**Table of mean nearest-neighbour distance, band gap and effective electron mass for crystals that contain magnesium**

These are calculated values, not measured ones: mean nearest-neighbour distance, band gap and effective electron mass for 9 crystals that contain magnesium, computed with PBEsol using VASP 6.6.1.

\begin{tabular}{lrrrr}
\hline
crystal & structure & mean nearest-neighbour distance (Å) & band gap (eV) & electron mass (mₑ) \\
\hline
MgCd4Te3Se2 & Imm2 & 2.7216 & 0.77 & 0.1 \\
Mg5HgTe2Se3S & Cm & 2.5834 & 1.33 & 0.2 \\
RbKLa2Mg4O8 & I4/mmm & 2.2019 & 0.96 & 0.3 \\
CaMg7O2F12 & Pm & 2.0096 & 5.02 & 0.5 \\
Mg3Zn3Se4S2 & Pmn2\_1 & 2.4196 & 1.96 & 0.2 \\
Mg3CdH8 & Cmmm & 1.9454 & 2.11 & 0.4 \\
Mg4Te2SeS & Amm2 & 2.5803 & 1.71 & 0.2 \\
Mg3Zn4CdO8 & P3m1 & 1.9805 & 1.27 & 0.2 \\
Mg3Ge2O7 & Cmc2\_1 & 1.9188 & 3.15 & 0.4 \\
\hline
\end{tabular}

The mean nearest-neighbour distance ranges from 1.9188 Å for Mg3Ge2O7 up to 2.7216 Å for MgCd4Te3Se2. There is a tendency for the mean nearest-neighbour distance to be smaller where the effective electron mass is larger. RbKLa2Mg4O8 has a larger effective electron mass than Mg3Zn4CdO8 (0.3 mₑ vs. 0.2 mₑ), yet the mean nearest-neighbour distance of RbKLa2Mg4O8 is larger: 2.2019 Å vs. 1.9805 Å.

Band gaps from PBEsol usually fall short of the measured ones.